## Table of volume per atom and density for crystals of space group P4mm

The table lists the volume per atom and density of 12 crystals of space group P4mm, as calculated with PET-OMAD-S in UPET. The mean atomic masses are obtained from the formulas, not from the calculations.

<table>
<tr><th>crystal</th><th>mean atomic mass (u)</th><th>volume per atom (Å³)</th><th>density (g/cm³)</th></tr>
<tr><td>CrMoO6</td><td>30</td><td>13.596</td><td>3.72</td></tr>
<tr><td>Ga3AsP2</td><td>58</td><td>17.679</td><td>5.42</td></tr>
<tr><td>K3Nb2BiO9</td><td>44</td><td>13.370</td><td>5.43</td></tr>
<tr><td>Ba3ZrTi2O9</td><td>50</td><td>13.308</td><td>6.18</td></tr>
<tr><td>ZrHfSi2S2</td><td>65</td><td>16.384</td><td>6.59</td></tr>
<tr><td>Ti2SnPbO6</td><td>52</td><td>12.814</td><td>6.71</td></tr>
<tr><td>Zr2HgN2</td><td>82</td><td>18.987</td><td>7.19</td></tr>
<tr><td>Ga3Cu3Sn2</td><td>80</td><td>17.001</td><td>7.78</td></tr>
<tr><td>Cu4SbAs</td><td>75</td><td>14.801</td><td>8.43</td></tr>
<tr><td>AlAg2Ru2As</td><td>87</td><td>16.277</td><td>8.84</td></tr>
<tr><td>TiTaNbCo9</td><td>71</td><td>11.337</td><td>10.40</td></tr>
<tr><td>CuPt</td><td>129</td><td>13.203</td><td>16.26</td></tr>
</table>

- In most cases, the crystals with a higher density are also those with a higher mean atomic mass.
- One exception concerns TiTaNbCo9 and Zr2HgN2. The density is higher for TiTaNbCo9 (10.40 g/cm³) than for Zr2HgN2 (7.19 g/cm³), while the mean atomic mass of TiTaNbCo9, at 71 u, is lower than that of Zr2HgN2, at 82 u.
- Although its atoms are heavier, Zr2HgN2 is the less dense of the two. The reason is that they take up more room, with a volume per atom of 18.987 Å³ against 11.337 Å³ for TiTaNbCo9.
- Similarly, Ba3ZrTi2O9 and Ga3AsP2 do not conform. The density of Ba3ZrTi2O9, 6.18 g/cm³, is higher than the 5.42 g/cm³ of Ga3AsP2. Even so, the mean atomic mass of Ba3ZrTi2O9 (50 u) is lower than that of Ga3AsP2 (58 u).
- The heavier atoms of Ga3AsP2 would by themselves raise its density. Its volume per atom, however, is 17.679 Å³, against 13.308 Å³ for Ba3ZrTi2O9, and this is what makes Ga3AsP2 the less dense of the two.
- The density is highest for CuPt, at 16.26 g/cm³, and lowest for CrMoO6, at 3.72 g/cm³.
- Separating the 3 crystals that contain copper from the rest gives a mean density of 10.82 g/cm³ for the former and 6.72 g/cm³ for the latter.

Whether all of these crystals can actually be made is not settled by calculations of this kind, and some exist only on paper.